## Calculated density and volume per atom for crystals of space group P2/m

PET-OMat-S+D3(BJ) calculations in UPET supply the density and volume per atom for the 10 crystals of space group P2/m of this table. Mean atomic masses come from the chemical formulas, not from the calculations.

| crystal | density (g/cm³) | mean atomic mass (u) | volume per atom (Å³) |
|---|---|---|---|
| HfSnS4 | 5.304 | 71 | 22.20 |
| GaCuI4 | 5.879 | 107 | 30.17 |
| Sb2TeSeS | 5.843 | 96 | 27.41 |
| ZrPtS4 | 5.763 | 69 | 19.91 |
| HfPtS4 | 6.989 | 84 | 19.87 |
| TiPtS4 | 5.589 | 62 | 18.38 |
| NaLaMg4P4 | 2.958 | 38 | 21.50 |
| CaMgCl4 | 2.297 | 34 | 24.84 |
| NaLaMg4Bi4 | 6.109 | 110 | 29.77 |
| TaPBr8 | 4.900 | 85 | 28.84 |

At 30.17 Å³, the volume per atom of GaCuI4 is the largest in the table. That of TiPtS4, at 18.38 Å³, is the smallest. As a rule, the volume per atom is larger where the mean atomic mass is higher, with some exceptions. HfPtS4 runs against this: its mean atomic mass is higher than that of CaMgCl4 (84 u against 34 u), yet its volume per atom is smaller (19.87 Å³ against 24.84 Å³).